### Calculated effective hole mass, effective electron mass, volume per atom and density of crystals that contain silicon

Calculated effective hole mass, effective electron mass, volume per atom and density are tabulated for 9 crystals that contain silicon. Calculations were done with PBE in GPAW.

```
crystal        structure  hole mass (mₑ)  electron mass (mₑ)  volume per atom (Å³)  density (g/cm³)
CdSiP2             I-42d             0.3               0.355                  21.7             3.88
Si5SnC6               Pm             0.6               0.299                  11.4             4.01
Si3SnO8             P3m1             2.2               0.758                  20.0             2.29
Si2GeN4              R3m             0.9               0.376                   9.1             4.83
Si2SeS3               C2             1.3               0.547                  24.2             2.64
Zr2HfSiO8            I-4             2.2               2.989                  10.9             6.58
TiSiO4             P-3m1             1.2               1.265                  20.8             1.86
ZrHfSi4Sn2O16      P-4m2             2.4               0.419                  11.1             5.45
Si5GeN8               Pm             1.1               0.467                  11.1             3.49
```

Of all entries, Zr2HfSiO8 has the highest density (6.58 g/cm³) and TiSiO4 the lowest (1.86 g/cm³). A tendency is seen: as the volume per atom rises, the density mostly falls. Against this trend, the density of CdSiP2 (3.88 g/cm³) is higher than that of Si3SnO8 (2.29 g/cm³), even though the volume per atom of CdSiP2 (21.7 Å³) is larger than that of Si3SnO8 (20.0 Å³). CdSiP2 has the larger volume per atom but is still denser than Si3SnO8. Its atoms are heavier on average (51 u against 28 u), and density is mean atomic mass over volume per atom. That explains the difference. Similar volume per atom does not imply similar density, as shown by Zr2HfSiO8 (10.9 Å³, 6.58 g/cm³) and Si5GeN8 (11.1 Å³, 3.49 g/cm³). PBE usually overestimates volumes slightly, and densities are then slightly too low.